Results for gallium-doped crystals: maximum atomic spin moment and gap between filled and empty levels

Below are maximum atomic spin moment and gap between filled and empty levels of 6 gallium-doped crystals, all computed with HSE06 using the unnamed plane-wave code. All crystal structures had been relaxed with PBE before these calculations.

```
crystal	crystal structure	defect	max. spin moment of an atom (μB)	gap between filled and empty levels (eV)
HfTiPb2O6	P4mm	Ga-doped, cell of 30 atoms	0.169	1.8
PbSbClO2	Cmcm	Ga-doped, cell of 30 atoms	0.200	1.7
SnO2	Pbcn	Ga-doped, cell of 24 atoms	0.452	1.2
Ba2MnO3	C2/c	Ga-doped, cell of 24 atoms	3.888	0.8
Si2GeO6	C2	Ga-doped, cell of 36 atoms	0.244	0.3
Si3Ge3N8	Imm2	Ga-doped, cell of 28 atoms	0.128	0.0
```

Values of gap between filled and empty levels run from 0.0 eV (Ga-doped Si3Ge3N8) up to 1.8 eV (Ga-doped HfTiPb2O6). No clear link between the gap between filled and empty levels and the maximum atomic spin moment appears here.